Data on mean nearest-neighbour distance, work function and surface energy for films with (111) faces

Calculations with PBE in CP2K 2026.2 supplied the mean nearest-neighbour distance, work function and surface energy shown here for 8 films with (111) faces.

```
crystal	crystal structure	film	mean nearest-neighbour distance (Å)	work function (eV)	surface energy (J/m²)
NiSi2(111)	fluorite	15.6 Å	2.34	4.526	1.040
LiZn(111)	Fd-3m	14.0 Å	2.62	3.995	1.302
Ru(111)	fcc	8.7 Å	2.62	4.934	2.430
TaRu3(111)	Cu3Au type	8.9 Å	2.64	4.859	2.346
Rh(111)	fcc	6.6 Å	2.67	4.800	2.037
Cs2WCl6(111)	Fm-3m	6.1 Å	2.67	3.741	0.070
MnPt3(111)	Cu3Au type	8.9 Å	2.74	5.031	1.740
Pd3Sn(111)	Cu3Au type	9.3 Å	2.84	4.654	1.129
```

Ru(111) has the highest surface energy in the table, at 2.430 J/m², and Cs2WCl6(111) the lowest, at 0.070 J/m². Sorting by surface energy shows a tendency: the higher the surface energy, the larger the work function, with some departures. TaRu3(111) and MnPt3(111) run against this tendency: TaRu3(111) has the higher surface energy of the two (2.346 J/m² against 1.740 J/m²), yet its work function is smaller (4.859 eV against 5.031 eV).